Maximum zone-centre phonon frequency without LO shift, lattice parameter a and minimum optical phonon frequency: crystals of space group P4mm that contain nitrogen

We calculated the maximum zone-centre phonon frequency without LO shift, lattice parameter a and minimum optical phonon frequency of 9 crystals of space group P4mm that contain nitrogen with MACE-MPA-0, using MACE. The table collects the results.

```
crystal    max. phonon at Γ, no LO shift (cm⁻¹)  a (Å)  min. optical phonon at Γ (cm⁻¹)
Zr2HfTiN4                                 542.8  3.201                             94.8
Zr2HfVN4                                  592.6  3.189                             91.0
ZrRu2MoN2                                 525.7  2.981                            −81.8
ScAlGa2N4                                 697.2  3.081                           −120.6
YSc4GaN6                                  595.7  3.231                           −197.5
YSc2GaN4                                  591.8  3.243                           −205.2
YSc4AlN6                                  699.1  3.229                           −260.8
YSc2AlN4                                  658.0  3.228                           −269.2
YSc4BN6                                  1019.9  3.258                           −541.3
```

Crystals with a higher minimum optical phonon frequency mostly have a smaller lattice parameter a. Compare Zr2HfTiN4 and ZrRu2MoN2. The minimum optical phonon frequency of Zr2HfTiN4 is higher, 94.8 cm⁻¹ against −81.8 cm⁻¹, but its lattice parameter a is larger: 3.201 Å against 2.981 Å.

The lattice parameter a does not change monotonically down the group: YSc4BN6 3.258 Å, YSc4AlN6 3.229 Å, YSc4GaN6 3.231 Å. The lattice parameter a ranges from 2.981 Å for ZrRu2MoN2 up to 3.258 Å for YSc4BN6.

One thing to read off this table: a negative frequency here is an imaginary frequency written with a minus sign. Where one appears, the structure is not stable in this form.